# Calculated maximum atomic spin moment, distance to the site's neighbours and gap between filled and empty levels of point defects in crystals that contain oxygen

The table below lists the maximum atomic spin moment, distance to the site's neighbours and gap between filled and empty levels of 8 point defects in crystals that contain oxygen, all of which I calculated with PBEsol in VASP 6.6.1.

```
crystal,crystal structure,defect,max. spin moment of an atom (μB),mean distance to neighbours (Å),gap between filled and empty levels (eV)
ZrHf2TiO8,Pm,6.25% N,0.4,2.4087,0.10
BaTiO3,Amm2,"As-doped, cell of 40 atoms",0.3,2.3570,0.00
MgZnO2,Pmmm,"Au-doped, cell of 48 atoms",0.5,2.2818,0.37
ScAlO3,R3c,"Hf-doped, cell of 40 atoms",0.1,2.1035,0.00
TiVO3,R3c,"Mg-doped, cell of 40 atoms",1.7,2.0588,0.16
LaLuSi2O7,C2,25% Al,0.2,1.7629,0.00
SiGe2SnO8,C2,"Al-doped, cell of 24 atoms",0.2,1.7514,0.12
WMoO6,P4/n,8.33% N,0.3,1.7486,0.00
```

In general I found that a larger maximum atomic spin moment goes together with a larger gap between filled and empty levels, but not in every case. For As-doped BaTiO3 and Al-doped SiGe2SnO8, the relation is reversed. The maximum atomic spin moment of As-doped BaTiO3 is larger (0.3 μB against 0.2 μB), but its gap between filled and empty levels is smaller (0.00 eV against 0.12 eV).